## On the mean nearest-neighbour distance and density of crystals of four elements

In this section we turn to 10 crystals of four elements, whose mean nearest-neighbour distance and density were calculated with MACE-MPA-0 using MACE 0.3.16 and are set out in the table below. Unlike the other columns, the mean atomic mass requires no calculation of this kind, since it is fixed by the formula alone.

| crystal | structure | mean nearest-neighbour distance (Å) | density (g/cm³) | mean atomic mass (u) |
|---|---|---|---|---|
| FeRe2SnC | P4/mmm | 2.153 | 14.3 | 111.8 |
| Ga2In3Te3Se2 | C2/m | 2.927 | 6.3 | 102.5 |
| Cr4AlCuTe8 | F-43m | 2.672 | 5.9 | 94.2 |
| Hf2TaNbSi4 | Pmmm | 2.627 | 9.2 | 92.9 |
| Ba2LuNbO6 | Fm-3m | 2.237 | 7.0 | 63.9 |
| Nb2CrCN2 | Imm2 | 2.106 | 7.4 | 46.3 |
| Li2Zn2AsP | P-4m2 | 2.523 | 4.1 | 41.8 |
| NaCu4S2O2 | P3m1 | 2.085 | 4.8 | 41.5 |
| Zn3AlInO6 | R3m | 1.978 | 5.5 | 39.4 |
| KLi2CuO2 | I4mm | 2.022 | 3.0 | 24.8 |

Comparing the mean nearest-neighbour distance with the mean atomic mass, one finds that the two mostly rise together, a larger mean nearest-neighbour distance going with a higher mean atomic mass in most of the table. The tendency does not hold everywhere. Compared with FeRe2SnC, Hf2TaNbSi4 has the larger mean nearest-neighbour distance (2.627 Å against 2.153 Å) but a mean atomic mass that is lower, 92.9 u against 111.8 u. The largest mean nearest-neighbour distance in the table belongs to Ga2In3Te3Se2 and the smallest to Zn3AlInO6, the two values being 2.927 Å and 1.978 Å.